Using the unnamed code and PBEsol, we determined the refractive index, birefringence and elastic constant C44 of 7 crystals that contain aluminium. The table summarizes these results.

| crystal | structure | long-wavelength refractive index | birefringence, extraordinary less ordinary index | C44 (GPa) |
|---|---|---|---|---|
| LiAl3As2Se2 | P-4m2 | 2.636 | -0.1733 | 25 |
| AlAgSiS4 | I-4 | 2.394 | -0.0021 | 28 |
| GaAlN2 | R3m | 2.286 | -0.0022 | 44 |
| AlBiO3 | R3c | 2.491 | -0.0619 | 69 |
| AlInO3 | R32 | 2.044 | -0.0773 | 82 |
| Al2O3 | R-3 | 1.782 | -0.0422 | 95 |
| Al2GaB3N6 | P3m1 | 2.255 | 0.0250 | 114 |

The calculations placed Al2GaB3N6 at the top of the range in elastic constant C44, with 114 GPa, and LiAl3As2Se2 at the bottom, with 25 GPa. Crystals with a higher refractive index mostly showed a lower elastic constant C44. Against this tendency, the refractive index of AlBiO3 (2.491) exceeded that of AlAgSiS4 (2.394), while the elastic constant C44 of AlBiO3, at 69 GPa, was higher than that of AlAgSiS4, at 28 GPa.